The table lists maximum shift of a host atom and outward shift of the neighbours for 12 point defects in crystals that contain aluminium. All values were calculated with r2SCAN in VASP.

```
crystal     crystal structure                                                        defect  max. shift of a host atom (Å)  mean outward shift of neighbours (Å)
LaYAl2O6                 Imm2                            Al-on-Y antisite, cell of 40 atoms                          0.555                                -0.304
AlInSbN                   R3m                                  Sb vacancy, cell of 27 atoms                          0.529                                -0.450
Al5Ni                    P2/m  Ni-on-Al antisite (next to 10 Al and 2 Ni), cell of 36 atoms                          0.421                                -0.056
AlBSbAs                   R3m                            Al-on-B antisite, cell of 28 atoms                          0.270                                 0.264
Al2InN3                  P3m1                    Al vacancy (site 4 of 4), cell of 47 atoms                          0.253                                 0.241
AlAs                rock salt                                  As vacancy, cell of 53 atoms                          0.233                                 0.233
Sc2AlIn3N6                 Pm     N vacancy (next to 2 Al, 3 In and 1 Sc), cell of 23 atoms                          0.195                                 0.027
Al3Fe2                 I4/mmm                           Al-on-Fe antisite, cell of 25 atoms                          0.154                                 0.135
Sc2AlInN4                P2/m             Al-on-Sc antisite (site 2 of 2), cell of 32 atoms                          0.101                                -0.088
Al3Pd2                  P-3m1                                  Pd vacancy, cell of 29 atoms                          0.081                                -0.030
Al3AsP2                  P3m1           Al vacancy (next to 3 As and 1 P), cell of 23 atoms                          0.059                                -0.056
Al                        fcc                                  Al vacancy, cell of 35 atoms                          0.048                                -0.047
```

For maximum shift of a host atom, the Al-on-Y antisite in LaYAl2O6 leads with 0.555 Å. The Al vacancy in Al comes last with 0.048 Å. Knowing the maximum shift of a host atom of a crystal here says little about its outward shift of the neighbours.